For 11 indium-doped crystals, the substitution energy, change in volume per atom, distance to the site's neighbours and density of states near the Fermi level were calculated in the unnamed plane-wave code with r2SCAN+D3(BJ), and the table collects the results.

```
crystal     crystal structure                      defect  substitution energy (eV)  change in volume (%)  mean distance to neighbours (Å)  DOS within 0.4 eV of the Fermi level (states/eV per atom)
Cd4TeS3                  R-3m  In-doped, cell of 32 atoms                       0.0                   0.6                             2.71                                                      0.102
NbW2MoSe8                P3m1  In-doped, cell of 48 atoms                       4.0                   1.9                             2.66                                                      0.343
TaS2                     R-3m  In-doped, cell of 24 atoms                       2.5                   3.0                             2.55                                                      0.394
Ta2Sn3Se10               C2/m  In-doped, cell of 30 atoms                      -0.1                   0.2                             2.74                                                      0.257
TiSe2                    R-3m  In-doped, cell of 36 atoms                       3.0                   1.5                             2.72                                                      0.200
Al3Ru2                 I4/mmm  In-doped, cell of 45 atoms                       2.0                   1.2                             2.81                                                      0.282
NbS2                 P6_3/mmc  In-doped, cell of 24 atoms                       3.8                   2.7                             2.60                                                      0.516
TiTe2               CdI2 type  In-doped, cell of 27 atoms                       2.3                   2.8                             2.92                                                      0.440
BaMgAgGe2               I-4m2  In-doped, cell of 45 atoms                       0.4                   1.1                             2.81                                                      0.265
ZrSnTe4                 P-3m1  In-doped, cell of 24 atoms                      -0.2                  -0.2                             2.94                                                      0.330
TiNbAl6                  C2/m  In-doped, cell of 24 atoms                       0.8                   1.7                             2.86                                                      0.299
```

On the whole, the density of states near the Fermi level rose with the change in volume per atom, though not in every case. A counterexample was In-doped TiSe2 compared with In-doped ZrSnTe4. Its change in volume per atom of 1.5 % exceeded the -0.2 % of In-doped ZrSnTe4, but its density of states near the Fermi level of 0.200 states/eV per atom was lower than the 0.330 states/eV per atom of In-doped ZrSnTe4. Across the table, the 3 crystals that contain niobium had a mean density of states near the Fermi level of 0.386 states/eV per atom, and the others one of 0.284 states/eV per atom. The lowest density of states near the Fermi level in the table belonged to In-doped Cd4TeS3 (0.102 states/eV per atom), the highest to In-doped NbS2 (0.516 states/eV per atom). The defects were neutral, and their energies were for atoms exchanged with the pure elements.